Calculated elastic constant C12, shear modulus, heat capacity at 300 K and c-axis thermal expansion coefficient at 300 K of crystals that contain calcium

Calculations with PBEsol, run in Quantum ESPRESSO 7.5, provide the elastic constant C12, shear modulus, heat capacity at 300 K and c-axis thermal expansion coefficient at 300 K of the 9 crystals that contain calcium below.

```json
[
  {"crystal": "Ca2PI (R-3m)", "C12 (GPa)": 21, "shear modulus (GPa)": 23, "isobaric heat capacity at 300 K (J/(K·mol of atoms))": 24.1, "c-axis thermal expansion coefficient at 300 K (×10⁻⁶/K)": 23.31},
  {"crystal": "CaAl2Si2 (P-3m1)", "C12 (GPa)": 47, "shear modulus (GPa)": 41, "isobaric heat capacity at 300 K (J/(K·mol of atoms))": 22.4, "c-axis thermal expansion coefficient at 300 K (×10⁻⁶/K)": 15.86},
  {"crystal": "CaCd2P2 (P-3m1)", "C12 (GPa)": 44, "shear modulus (GPa)": 38, "isobaric heat capacity at 300 K (J/(K·mol of atoms))": 23.8, "c-axis thermal expansion coefficient at 300 K (×10⁻⁶/K)": 20.38},
  {"crystal": "CaCd2As2 (P-3m1)", "C12 (GPa)": 40, "shear modulus (GPa)": 32, "isobaric heat capacity at 300 K (J/(K·mol of atoms))": 24.6, "c-axis thermal expansion coefficient at 300 K (×10⁻⁶/K)": 20.49},
  {"crystal": "CaMgO2 (R-3m)", "C12 (GPa)": 81, "shear modulus (GPa)": 87, "isobaric heat capacity at 300 K (J/(K·mol of atoms))": 20.5, "c-axis thermal expansion coefficient at 300 K (×10⁻⁶/K)": 11.47},
  {"crystal": "CaCrO4 (I4_1/amd)", "C12 (GPa)": 23, "shear modulus (GPa)": 30, "isobaric heat capacity at 300 K (J/(K·mol of atoms))": 18.5, "c-axis thermal expansion coefficient at 300 K (×10⁻⁶/K)": 14.56},
  {"crystal": "Ca2PCl (R-3m)", "C12 (GPa)": 25, "shear modulus (GPa)": 24, "isobaric heat capacity at 300 K (J/(K·mol of atoms))": 24.1, "c-axis thermal expansion coefficient at 300 K (×10⁻⁶/K)": 30.65},
  {"crystal": "CaAlSiH (P3m1)", "C12 (GPa)": 52, "shear modulus (GPa)": 41, "isobaric heat capacity at 300 K (J/(K·mol of atoms))": 18.5, "c-axis thermal expansion coefficient at 300 K (×10⁻⁶/K)": 28.79},
  {"crystal": "CaSi2 (R-3m)", "C12 (GPa)": 41, "shear modulus (GPa)": 48, "isobaric heat capacity at 300 K (J/(K·mol of atoms))": 22.3, "c-axis thermal expansion coefficient at 300 K (×10⁻⁶/K)": 13.32}
]
```

No crystal here exceeds CaMgO2 in elastic constant C12 (81 GPa), and none falls below Ca2PI (21 GPa). The table shows a tendency for the shear modulus to be higher when the elastic constant C12 is higher.

One exception involves CaAl2Si2 and CaSi2. The elastic constant C12 of CaAl2Si2 (47 GPa) exceeds that of CaSi2 (41 GPa), while its shear modulus (41 GPa) is lower than that of CaSi2 (48 GPa). A mean elastic constant C12 of 30 GPa holds for the 3 crystals that contain phosphorus, against 47 GPa for the rest.